Computed volume per atom and formation energy for a set of crystals that contain tantalum

The table lists 13 crystals that contain tantalum with their volume per atom and formation energy, calculated with r2SCAN+rVV10 in VASP 6.6.1.

\begin{tabular}{lrrr}
\hline
crystal & structure & volume per atom (Å³) & formation energy (eV/atom) \\
\hline
TaCoNiSi2 & I-4m2 & 12.5 & -0.4706 \\
TaMo3Se8 & Imm2 & 21.0 & -0.7863 \\
Na2TaNbO6 & C2 & 13.2 & -2.8267 \\
TaS2 & R-3m & 19.9 & -1.2410 \\
TaNbRu2 & P4/mmm & 15.8 & -0.3198 \\
TaRuN & P4/nmm & 11.9 & -0.7386 \\
TaReSn2S8 & Pmm2 & 21.0 & -0.5040 \\
TaMoTe4 & P2/m & 26.8 & -0.2533 \\
TaNbPdSe6 & Cm & 22.3 & -0.7972 \\
TaAlOs2 & Heusler & 14.8 & -0.6662 \\
TaPd2 & Immm & 15.5 & -0.4655 \\
Ta2WMoSe8 & Imm2 & 21.6 & -0.7875 \\
TaWN & R3m & 12.7 & -0.5437 \\
\hline
\end{tabular}

Of all entries, the volume per atom is largest for TaMoTe4, at 26.8 Å³, and smallest for TaRuN, at 11.9 Å³. Sorting by the formation energy gives no clear ordering of the volume per atom. Split by whether they contain molybdenum, the crystals give mean volumes per atom of 23.1 Å³ (3 crystals) and 16.0 Å³ (the rest).